### Calculated values of net spin moments per atom across crystals of space group P3m1

What follows is a table of net spin moments per atom for 6 crystals of space group P3m1, computed with GPAW at the SCAN level. The calculations start from crystal structures that had previously been relaxed with PBE. The mean atomic mass listed here follows from the formula and is therefore independent of the calculations.

```
crystal     net moment per atom (μB)  mean atomic mass (u)
AlInCo2Cu2                     0.582                  64.5
Al3CoNiIr                      0.257                  65.1
AlCoNi                         0.650                  48.2
AlCoAg                         0.521                  64.6
InCoCu                         0.474                  79.1
AlCoCu                         0.515                  49.8
```

Among the crystals listed, the largest net spin moment per atom belongs to AlCoNi (0.650 μB) and the smallest net spin moment per atom to Al3CoNiIr (0.257 μB). In general, the net spin moment per atom runs against the mean atomic mass: where the mean atomic mass is higher, the net spin moment per atom is usually smaller. Set against AlCoCu, AlInCo2Cu2 breaks the pattern: with 64.5 u its mean atomic mass is higher than the 49.8 u of AlCoCu, but with 0.582 μB its net spin moment per atom is larger than the 0.515 μB of AlCoCu.